All values of band gap and density in the table refer to 7 crystals that contain chlorine and were computed with SIESTA 5.4.2 at the LDA level.

| crystal | band gap (eV) | density (g/cm³) |
|---|---|---|
| WClO2 (P4/mmm) | 0.000 | 6.22 |
| Cu2SbCl (P3m1) | 0.000 | 5.65 |
| PtIClO8 (R3) | 0.413 | 5.39 |
| Cu2BrCl (Pmc2_1) | 1.045 | 5.13 |
| CsRbInCuCl6 (F-43m) | 0.000 | 4.19 |
| Mg2Zn2Br3Cl5 (P1) | 3.869 | 3.72 |
| Ca4Cl5F3 (P-43m) | 5.032 | 2.79 |

A lower density is mostly found in crystals whose band gap is larger. This trend does not hold for every pair, however. Of PtIClO8 and CsRbInCuCl6, PtIClO8 has the larger band gap (0.413 eV against 0.000 eV), yet its density (5.39 g/cm³) is higher than that of CsRbInCuCl6 (4.19 g/cm³). The density ranges from 2.79 g/cm³ for Ca4Cl5F3 to 6.22 g/cm³ for WClO2.